For 12 crystals that contain germanium, we calculated the Poisson's ratio, formation energy and shear modulus using MACE-MPA-0 as implemented in MACE, and the results are collected here.

| crystal | structure | Poisson's ratio | formation energy (eV/atom) | shear modulus (GPa) |
|---|---|---|---|---|
| CdCu2GeTe4 | P1 | 0.36 | -0.16 | 11.5 |
| MgCdGe2As4 | I-4 | 0.34 | -0.18 | 19.7 |
| NiPd3Ge4 | Pm | 0.34 | -0.40 | 41.1 |
| SiGeO4 | F-43m | 0.35 | -2.33 | 42.3 |
| TiTaGe2 | Immm | 0.34 | -0.29 | 62.7 |
| Sc10Si3Ge3 | P-62m | 0.17 | -0.81 | 64.8 |
| GeC3O8 | C2 | 0.14 | -1.16 | 66.8 |
| GeC2O6 | C2 | 0.24 | -1.25 | 72.7 |
| YMn6Si2Ge2Sn2 | P6/mmm | 0.23 | -0.27 | 78.0 |
| Co3NiSiGe | Pm | 0.32 | -0.33 | 83.0 |
| VMoGe3As | Cm | 0.22 | -0.11 | 86.6 |
| TaWSi2Ge2 | Amm2 | 0.22 | -0.20 | 132.3 |

As a general tendency, the shear modulus is lower in crystals whose Poisson's ratio is higher. Compare Co3NiSiGe and Sc10Si3Ge3: the Poisson's ratio is higher for Co3NiSiGe (0.32 against 0.17), while the shear modulus of Co3NiSiGe is higher (83.0 GPa against 64.8 GPa). For the 5 crystals that contain silicon, the shear modulus averages 80.1 GPa. The other crystals average 51.6 GPa.